Crystals of four elements and their calculated Young's modulus, volume per atom and Debye temperature

The Young's modulus, volume per atom and Debye temperature given here for 20 crystals of four elements were obtained by calculation, with SevenNet-0+D3(BJ) as the method and SevenNet as the code.

```
crystal              Young's modulus (GPa)  volume per atom (Å³)  elastic Debye temperature (K)
CsSnI2Br (Imma)                       21.0                 44.20                          127.1
Li3PSe3S (Cm)                         14.2                 20.93                          154.5
LaZnSbO (P4/nmm)                      61.6                 20.83                          223.9
CuBSeS (I2_12_12_1)                   86.0                 15.07                          337.1
BaSrZr2O6 (Fm-3m)                    228.4                 14.86                          539.8
SrZr2PbO6 (Cmmm)                     204.8                 14.27                          473.7
LaY3Zr4O14 (R-3m)                    204.4                 13.60                          526.8
SiGe3N4O2 (P1)                       142.3                 13.32                          524.3
Hf2TiSnO8 (Immm)                     229.8                 12.03                          497.4
AlInCu2O4 (P2/m)                     112.1                 11.94                          390.1
Zn2GeSnO6 (C2/m)                     160.0                 11.56                          473.9
ScTaGe2O8 (I-4m2)                    211.5                 11.38                          537.3
ScAlIn2O6 (C2/m)                     207.9                 11.20                          547.4
MgGa4CdO8 (F-43m)                    151.1                 11.19                          466.1
HfSiSn2O8 (C2/m)                     254.6                 11.17                          553.6
Sc2AlGaO6 (Cm)                       175.1                 11.05                          592.0
Mg2GeSnO6 (R3)                       196.2                 10.65                          575.0
ZrAl2PbO6 (P4/mmm)                   268.2                 10.32                          579.6
HfTi2SiO8 (C2/m)                     277.4                 10.25                          658.3
Mg4ZnCdO6 (P2/m)                     187.1                 10.14                          580.3
```

In general, a higher Debye temperature goes along with a smaller volume per atom in these crystals, with some exceptions. One exception is BaSrZr2O6 compared with MgGa4CdO8. Although the Debye temperature of BaSrZr2O6 is higher, at 539.8 K against 466.1 K, its volume per atom of 14.86 Å³ is larger than the 11.19 Å³ of MgGa4CdO8. The 17 crystals that contain oxygen have a mean volume per atom of 12.34 Å³, while the remaining crystals average 26.73 Å³. Among all entries, CsSnI2Br shows the largest volume per atom and Mg4ZnCdO6 the smallest volume per atom, with values of 44.20 Å³ and 10.14 Å³ respectively.